Calculated Poisson's ratio, c-axis Drude plasma energy and longitudinal speed of sound of 11 crystals of space group I4/mmm are collected in the table. All values were obtained with PBEsol in the unnamed code.

```
crystal  Poisson's ratio  c-axis Drude plasma energy (eV)  longitudinal speed of sound (km/s)
Ti2Ta3            0.4141                              5.5                               4.019
Cu2AgAu           0.3867                              8.5                               4.025
Ag3Pt             0.3701                              6.7                               3.978
CuPd3             0.3668                              4.1                               4.853
InNi3             0.3555                              5.0                               5.140
InNi2Cu           0.3366                              7.4                               5.066
Nb2W3             0.3206                              6.8                               5.182
TiIr3             0.2544                              5.2                               5.589
Sc2AlC2           0.2163                              4.4                               8.730
TiAl3             0.1764                              4.0                               8.260
WSi2              0.1649                              3.1                               7.094
```

A higher longitudinal speed of sound is, in most cases, accompanied by a lower Poisson's ratio. Compared with WSi2, Sc2AlC2 has a higher longitudinal speed of sound (8.730 km/s against 7.094 km/s) but a higher Poisson's ratio (0.2163 against 0.1649), contrary to the trend. The mean Poisson's ratio is 0.3634 among the 3 crystals that contain copper and 0.2840 among the rest.